# Table: electron affinity, minimum direct gap and ionisation energy for films that contain aluminium

The table below lists the electron affinity, minimum direct gap and ionisation energy of 9 films that contain aluminium, all calculated with revPBE in GPAW. The structures used here come from an earlier relaxation with PBE.

```
crystal           crystal structure                   film  electron affinity (eV)  minimum direct gap (eV)  ionisation energy (eV)
AlGa2P2N(100)                  Imm2                  5.5 Å                     4.6                      0.5                     4.9
GaAlSb2(11-20)                  R3m                 11.0 Å                     3.8                      0.7                     4.4
AlGaAsN(11-20)                  R3m                  7.1 Å                     3.8                      0.9                     4.7
AlGaSbP(11-20)                 P3m1                  8.3 Å                     3.8                      1.2                     5.0
AlIn3P4(010)                     Cm                 10.3 Å                     4.0                      1.4                     5.2
AlInAsP(11-20)                  R3m                  8.2 Å                     3.8                      1.5                     5.2
Al4Ga2As3P3(100)                  –  8 Å, P at the surface                     4.1                      1.6                     5.4
AlGa2N3(010)                   Imm2                  9.5 Å                     3.7                      2.2                     5.7
Al2O3(100)                     C2/m                 17.4 Å                     2.4                      4.5                     6.7
```

Of all crystals in the table, Al2O3(100) has the largest minimum direct gap (4.5 eV) and AlGa2P2N(100) the smallest minimum direct gap (0.5 eV). On the whole, the minimum direct gap and the ionisation energy go up together: a larger minimum direct gap tends to come with a higher ionisation energy. The trend breaks for GaAlSb2(11-20) and AlGa2P2N(100). GaAlSb2(11-20) has a minimum direct gap of 0.7 eV and AlGa2P2N(100) one of 0.5 eV, yet the ionisation energy is 4.4 eV for GaAlSb2(11-20) and 4.9 eV for AlGa2P2N(100), so lower for GaAlSb2(11-20). Crystals that contain gallium (6 of them) have a mean minimum direct gap of 1.2 eV, compared with 2.5 eV for the others.